We report the static permittivity, electronic permittivity, band gap and maximum zone-centre phonon frequency without LO shift of 7 crystals that contain potassium, calculated at the PBE level with VASP.

```
crystal   structure  static relative permittivity  electronic relative permittivity  band gap (eV)  max. phonon at Γ, no LO shift (cm⁻¹)
K3BrCl2       P-6m2                             6                               2.4          4.307                                180.50
CsKBr2         R-3m                             6                               2.5          4.219                                107.76
KI        NiAs type                             6                               2.8          3.771                                133.13
CsKI2         P-3m1                             6                               2.8          3.764                                105.26
KH        rock salt                             8                               2.7          3.433                                438.10
KLaZr2O6       Pmm2                            67                               4.7          3.292                                720.76
KYS2           R-3m                            12                               4.8          2.356                                264.31
```

Across the table, the band gap spans from 2.356 eV in KYS2 up to 4.307 eV in K3BrCl2. In broad terms, the electronic permittivity tends to be lower where the band gap is larger. KI and KH run counter to this tendency. The band gap of KI (3.771 eV) exceeds that of KH (3.433 eV), whereas the electronic permittivity of KI (2.8) is higher than that of KH (2.7).